**Mean nearest-neighbour distance, band gap and effective hole mass of crystals of 5 elements**

The mean nearest-neighbour distance, band gap and effective hole mass given here for 8 crystals of 5 elements came from LDA calculations run in SIESTA. No calculation was needed for the mean atomic mass, which followed from the formula.

| crystal | mean nearest-neighbour distance (Å) | band gap (eV) | mean atomic mass (u) | hole mass (mₑ) |
|---|---|---|---|---|
| AlGaIn2As2P2 (P1) | 2.4327 | 0.6 | 67.27 | 0.13 |
| NaIn2CuTe2Se2 (C2) | 2.5473 | 0.3 | 91.16 | 0.15 |
| Al2Ga2In4Se5S3 (Pm) | 2.4528 | 0.8 | 71.48 | 0.22 |
| MgZnCdTeSe2 (Cmc2_1) | 2.5196 | 1.3 | 81.27 | 0.30 |
| ScZnAlSnN4 (Pm) | 1.9695 | 1.0 | 39.01 | 0.49 |
| Mg2ZnCdS3O (Pm) | 2.1695 | 1.2 | 42.32 | 0.59 |
| MgZn2GaInO6 (Pm) | 1.9501 | 1.1 | 39.60 | 0.92 |
| Cr2Ag6BrClO8 (P4mm) | 2.0033 | 0.8 | 55.25 | 1.00 |

A larger mean nearest-neighbour distance tended to go with a smaller effective hole mass in this table. MgZnCdTeSe2 and AlGaIn2As2P2 did not fit this. The mean nearest-neighbour distance of MgZnCdTeSe2 was larger (2.5196 Å against 2.4327 Å), but its effective hole mass, 0.30 mₑ, was larger than the 0.13 mₑ of AlGaIn2As2P2. ScZnAlSnN4 and MgZn2GaInO6 showed that a similar mean nearest-neighbour distance (1.9695 Å against 1.9501 Å) need not mean a similar effective hole mass: they had 0.49 mₑ and 0.92 mₑ. Whether every crystal in this data set can be made was not shown by these calculations. Some are known only on paper.